The density, formation energy and lattice parameter a of 18 crystals of the WC type were computed with PET-MAD-S 1.6 in UPET. The table collects the results. The mean atomic mass needs no calculation. It follows from the formula.

| crystal | density (g/cm³) | formation energy (eV/atom) | mean atomic mass (u) | a (Å) |
|---|---|---|---|---|
| TaC | 13.87 | -0.29 | 96.48 | 3.0576 |
| HfN | 13.59 | -1.55 | 96.25 | 3.0538 |
| HfC | 12.14 | -0.32 | 95.25 | 3.2199 |
| TaP | 11.20 | -1.01 | 105.96 | 3.3065 |
| PbC | 10.70 | 1.96 | 109.61 | 3.4950 |
| CuRu | 10.68 | 0.29 | 82.31 | 2.6109 |
| TiTa | 10.61 | 0.12 | 114.41 | 2.9263 |
| HfS | 10.24 | -1.71 | 105.28 | 3.3872 |
| CdPb | 9.67 | 0.09 | 159.81 | 3.4469 |
| ZnPb | 9.26 | 0.22 | 136.29 | 3.6327 |
| LiPb | 7.63 | -0.27 | 107.07 | 3.4153 |
| MgRu | 6.92 | 0.19 | 62.69 | 2.8113 |
| TiCu | 6.59 | 0.13 | 55.71 | 2.7173 |
| ZrC | 6.27 | -0.28 | 51.62 | 3.2672 |
| AlCu | 5.65 | -0.13 | 45.26 | 2.7599 |
| ZnAl | 4.95 | 0.07 | 46.18 | 2.7795 |
| SrLa | 4.42 | 0.13 | 113.27 | 3.8841 |
| SiC | 3.85 | 1.07 | 20.05 | 2.7846 |

Of all entries, SrLa has the largest lattice parameter a (3.8841 Å). CuRu has the smallest (2.6109 Å). There is a tendency for the lattice parameter a to increase with the mean atomic mass.

For TiTa and HfS the order is not as expected. TiTa has a higher mean atomic mass (114.41 u against 105.28 u) and a smaller lattice parameter a (2.9263 Å against 3.3872 Å). CuRu and SiC likewise depart from the trend. Of the two, CuRu has the higher mean atomic mass (82.31 u and 20.05 u). The lattice parameter a of CuRu (2.6109 Å) is nonetheless smaller than that of SiC (2.7846 Å). The mean lattice parameter a is 2.6960 Å over the 3 crystals that contain copper and 3.2312 Å over the remaining ones. TiTa and SrLa are close in mean atomic mass (114.41 u, 113.27 u) but not in lattice parameter a (2.9263 Å, 3.8841 Å).